Calculated values of density and mean nearest-neighbour distance across elemental crystals

For 12 elemental crystals, the density and mean nearest-neighbour distance were calculated with TPSS using VASP, and the results are collected in the table below.

```
crystal        density (g/cm³)  mean nearest-neighbour distance (Å)
Au (P6_3/mmc)           18.734                                2.892
Th (fcc)                12.153                                3.553
Pd (bcc)                11.779                                2.691
Pb (fcc)                11.166                                3.519
Mo (bcc)                10.170                                2.730
Sb (bcc)                 7.595                                3.258
La (hcp)                 6.352                                3.715
Y (fcc)                  4.637                                3.558
C (Ia-3)                 3.565                                1.457
Al (fcc)                 2.777                                2.836
Si (Ia-3)                2.563                                2.332
Li (bcc)                 0.559                                2.991
```

- The mean nearest-neighbour distance ranges from 1.457 Å for C to 3.715 Å for La.
- In this table, the mean nearest-neighbour distance and the density show no clear relationship.
- For Th, the mean nearest-neighbour distance is 3.553 Å and the density 12.153 g/cm³. For Y, the figures are 3.558 Å and 4.637 g/cm³, so a similar mean nearest-neighbour distance comes with a clearly different density.